This table collects calculated values for 8 crystals of space group R-3c that contain oxygen. The properties shown are maximum atomic spin moment and lattice parameter c, and every value comes from PBE calculations in the unnamed code.

| crystal | max. spin moment of an atom (μB) | c (Å) |
|---|---|---|
| FeCO3 | 3.4 | 15.317 |
| LaMnO3 | 3.3 | 13.436 |
| YMnO3 | 3.3 | 13.009 |
| ScMnO3 | 3.3 | 13.019 |
| LaFeO3 | 2.7 | 13.301 |
| CoCO3 | 2.5 | 15.059 |
| VBO3 | 1.6 | 14.660 |
| Ni2O3 | 0.4 | 13.279 |

Of all the crystals in the table, FeCO3 has the largest lattice parameter c, at 15.317 Å, and YMnO3 has the smallest lattice parameter c, at 13.009 Å. Sorting the crystals by lattice parameter c does not bring any order into the maximum atomic spin moment. In this table, the two properties are not clearly related. Look at the series ScMnO3 13.019 Å, YMnO3 13.009 Å, LaMnO3 13.436 Å. The crystals share all elements but one, and that one moves down a group. The lattice parameter c changes along the way, but not always in the same direction.